This table collects calculated formation energy, net spin moment per atom, band gap and mean nearest-neighbour distance for 8 crystals that contain zinc, obtained with PBEsol as implemented in Quantum ESPRESSO.

| crystal | formation energy (eV/atom) | net moment per atom (μB) | band gap (eV) | mean nearest-neighbour distance (Å) |
|---|---|---|---|---|
| ZnAl4CuO8 (F-43m) | -2.509 | 0.071 | 0.0 | 1.921 |
| ZnCo4Ge3 (R3) | -0.208 | 0.248 | 0.0 | 2.342 |
| ZnCoPb2O4 (P4/mmm) | -0.888 | 0.250 | 0.0 | 2.032 |
| Zn5CoO6 (P3m1) | -1.316 | 0.255 | 0.0 | 1.961 |
| Mn2ZnS4 (spinel) | -0.667 | 0.575 | 0.0 | 2.287 |
| Mn3Zn4Au (Cmmm) | 0.016 | 1.096 | 0.0 | 2.610 |
| Mn3Zn4Pt (Cmmm) | -0.077 | 1.149 | 0.0 | 2.607 |
| Mn3Zn4Fe (P4/mmm) | 0.056 | 1.333 | 0.0 | 2.583 |

Of all entries, Mn3Zn4Au has the largest mean nearest-neighbour distance (2.610 Å) and ZnAl4CuO8 the smallest (1.921 Å). There is a tendency for the mean nearest-neighbour distance to be larger where the formation energy is higher. For Mn3Zn4Fe and Mn3Zn4Au, the tendency is reversed. Although Mn3Zn4Fe has the higher formation energy (0.056 eV/atom against 0.016 eV/atom), its mean nearest-neighbour distance of 2.583 Å is smaller than that of Mn3Zn4Au, 2.610 Å. For band gaps, PBEsol usually gives values smaller than those found in measurements.